## Maximum zone-centre phonon frequency without LO shift, elastic constant C12, longitudinal speed of sound and elastic constant C13 of crystals that contain cadmium: calculated values

The table lists the maximum zone-centre phonon frequency without LO shift, elastic constant C12, longitudinal speed of sound and elastic constant C13 of 17 crystals that contain cadmium, calculated with PET-OMat-S+D3(BJ) in UPET 0.3.1.

| crystal | structure | max. phonon at Γ, no LO shift (cm⁻¹) | C12 (GPa) | longitudinal speed of sound (km/s) | C13 (GPa) |
|---|---|---|---|---|---|
| CdMoSiO6 | P312 | 760.85 | 146.8 | 6.293 | 73 |
| ZnCdO2 | P3m1 | 530.27 | 85.6 | 4.836 | 91 |
| MgZn2Cd3S6 | P3m1 | 386.04 | 50.4 | 4.633 | 44 |
| Cs4CdAsP | R3m | 324.52 | 9.1 | 2.359 | 7 |
| Rb4CdAsP | R3m | 323.43 | 8.9 | 2.649 | 8 |
| MgCd2Te2Se | P3m1 | 296.13 | 33.1 | 3.396 | 29 |
| MgZn2Cd2Te5 | R3m | 278.50 | 31.6 | 3.393 | 29 |
| Zn3Cd3Te5S | P3m1 | 277.01 | 37.4 | 3.486 | 29 |
| MgZnCd2Te4 | P3m1 | 275.61 | 34.4 | 3.318 | 27 |
| MgZnCd3Te5 | R3m | 272.55 | 31.6 | 3.250 | 28 |
| Cd6SeS5 | P-62m | 256.35 | 60.6 | 3.933 | 52 |
| ZnCdSe2 | P3m1 | 209.86 | 42.8 | 3.817 | 38 |
| Cd2AsI | R3m | 207.09 | 34.7 | 2.532 | 9 |
| Zn2CdTe2Se | I-4m2 | 197.07 | 23.4 | 3.708 | 40 |
| Cd2TeSe | R3m | 174.53 | 34.0 | 3.219 | 31 |
| CdHg4Te5 | I-4m2 | 147.28 | 22.6 | 2.840 | 36 |
| HgCdTe2 | P3m1 | 144.14 | 35.7 | 2.910 | 27 |

A higher elastic constant C12 was, as a rule, accompanied by a higher longitudinal speed of sound. The tendency did not hold for HgCdTe2 compared with Zn2CdTe2Se: with a higher elastic constant C12 (35.7 GPa against 23.4 GPa), HgCdTe2 had a lower longitudinal speed of sound, 2.910 km/s against 3.708 km/s. A second deviation was observed for Cd2AsI, whose elastic constant C12 of 34.7 GPa exceeded the 31.6 GPa of MgZn2Cd2Te5, and whose longitudinal speed of sound of 2.532 km/s was nonetheless lower than that of MgZn2Cd2Te5 (3.393 km/s).